For 9 crystals of two elements, we calculated minimum direct gaps with AM05 as implemented in Quantum ESPRESSO, and the results are collected below. The crystal structures had been relaxed beforehand, using HSE06. The mean atomic mass in the table is not a calculated result: it follows directly from the chemical formula.

```
crystal         mean atomic mass (u)  minimum direct gap (eV)
Nb2O5 (C2/m)                      38                    2.998
ZrO2 (Pca2_1)                     41                    3.999
HfO2 (Pca2_1)                     70                    4.649
MgTe (R3m)                        76                    2.450
HfS2 (Pca2_1)                     81                    1.447
ZnTe (R3m)                        96                    1.124
GeTe (R3m)                       100                    0.676
HfSe2 (Pca2_1)                   112                    1.121
CdTe (R3m)                       120                    0.659
```

On the whole, a crystal with a larger minimum direct gap usually has a lower mean atomic mass. The tendency does not hold for HfO2 and Nb2O5. The minimum direct gap is 4.649 eV for HfO2 and 2.998 eV for Nb2O5, while the mean atomic mass is 70 u and 38 u respectively, so the mean atomic mass of HfO2 is higher. At one end of the minimum direct gap range we find HfO2 with 4.649 eV, and at the other end CdTe with 0.659 eV.